Calculations with SevenNet-0, carried out in SevenNet, give the mean nearest-neighbour distance, formation energy and density of the 13 crystals that contain oxygen listed below. As for the mean atomic mass, it follows from the formula rather than from the calculations.

| crystal | mean atomic mass (u) | mean nearest-neighbour distance (Å) | formation energy (eV/atom) | density (g/cm³) |
|---|---|---|---|---|
| SiGeO4 (P2_1/c) | 27.5 | 1.80 | -2.13 | 5.2 |
| Na2CaSiO4 (I-42m) | 22.3 | 1.91 | -2.45 | 2.8 |
| Ge3PbO8 (Immm) | 46.1 | 1.94 | -1.37 | 7.0 |
| GeSnO4 (P-42_1m) | 42.6 | 1.95 | -1.64 | 6.3 |
| ZrTiGe2O6 (R3m) | 38.0 | 1.96 | -2.34 | 4.6 |
| LaCuO2 (P6_3/mmc) | 58.6 | 1.97 | -2.37 | 5.3 |
| LiNbSO2 (Cc) | 32.8 | 2.00 | -1.94 | 3.9 |
| SrHfTi2O6 (R32) | 45.8 | 2.03 | -2.98 | 6.5 |
| NaTiAgO3 (C2/c) | 37.8 | 2.06 | -1.95 | 4.6 |
| LaGaO3 (I4/mcm) | 51.3 | 2.09 | -2.70 | 7.1 |
| SrNbRu2O6 (Fm-3m) | 47.9 | 2.11 | -1.12 | 6.7 |
| HfPbBi2O6 (Pmm2) | 90.0 | 2.14 | -1.73 | 8.4 |
| Na2Mg2CO (R3m) | 20.4 | 2.35 | -0.25 | 2.2 |

A tendency can be seen for the mean atomic mass to be higher in crystals whose density is higher. Compared with LaCuO2, Ge3PbO8 has the higher density (7.0 g/cm³ against 5.3 g/cm³). Even so, its mean atomic mass is lower: 46.1 u against 58.6 u. Although its atoms are heavier, LaCuO2 is the less dense of the two. The reason is that they take up more room, with a volume per atom of 18.298 Å³ against 10.956 Å³ for Ge3PbO8, and density is mean atomic mass divided by volume per atom. Of all the entries, HfPbBi2O6 reaches the highest density and Na2Mg2CO the lowest density, at 8.4 g/cm³ and 2.2 g/cm³ respectively.